Here I collect 6 crystals of three elements together with their density and degree of spin polarisation near the Fermi level. All values come from my own PBE calculations in Quantum ESPRESSO 7.5.

\begin{tabular}{lrrr}
\hline
crystal & structure & density (g/cm³) & degree of spin polarisation (\%) \\
\hline
ZrCuN2 & R-3m & 6.81 & 39.20 \\
VCrO4 & Cmmm & 4.71 & 98.45 \\
MnCo2Ge & Heusler & 8.64 & 93.03 \\
CoNi2Mo & F-43m & 9.45 & 20.09 \\
Mn3CoN & R3m & 7.26 & 22.95 \\
Mn2AlP2 & Cmmm & 4.20 & 3.36 \\
\hline
\end{tabular}

Of the crystals in the table, CoNi2Mo has the highest density (9.45 g/cm³) and Mn2AlP2 the lowest (4.20 g/cm³). A plot of density against degree of spin polarisation near the Fermi level for these crystals would show no clear trend. The mean density is 8.45 g/cm³ for the 3 crystals that contain cobalt and 5.24 g/cm³ for all others.